Calculations with LAK in VASP provided the band gaps of the 14 crystals that contain tin in the table. Structural relaxation was carried out beforehand with PBEsol. Mean atomic masses were computed from the formula of each crystal and are not results of the calculations.

```
crystal      structure  band gap (eV)  mean atomic mass (u)
ZrTa3Nb2Sn2       Pmm2           0.00                   132
Sn2SeS3           Imm2           1.20                    69
SrHf2SnO6       P4/mmm           3.60                    66
Cs2SnPbCl6      P4/mmm           1.65                    80
TaGeSnC           P3m1           0.00                    96
LuNi4Sn          F-43m           0.00                    88
HfSn3O8           Pmmm           2.69                    55
CaSn3Se2S2      P4/mmm           0.00                    77
Sr2ZrSnO6         Amm2           4.77                    48
Ba3ZrSn2O9       P-3m1           3.96                    59
CsRbSnF6          P3m1           6.48                    50
Co4GeSn          P-6m2           0.00                    71
TiSnPb2O6         Amm2           2.94                    68
MgZnAgSn         F-43m           0.00                    79
```

- Grouping the table by whether the crystals contain oxygen gives a mean band gap of 3.59 eV for those 5 crystals and 1.04 eV for the others.
- For most pairs of crystals in the table, the one with the larger band gap has the lower mean atomic mass.
- Cs2SnPbCl6 and Co4GeSn do not follow this trend. Cs2SnPbCl6 has the larger band gap (1.65 eV against 0.00 eV), but its mean atomic mass is higher (80 u against 71 u).
- A further exception is SrHf2SnO6: its band gap of 3.60 eV is larger than that of HfSn3O8 (2.69 eV), yet its mean atomic mass of 66 u is higher than that of HfSn3O8 (55 u).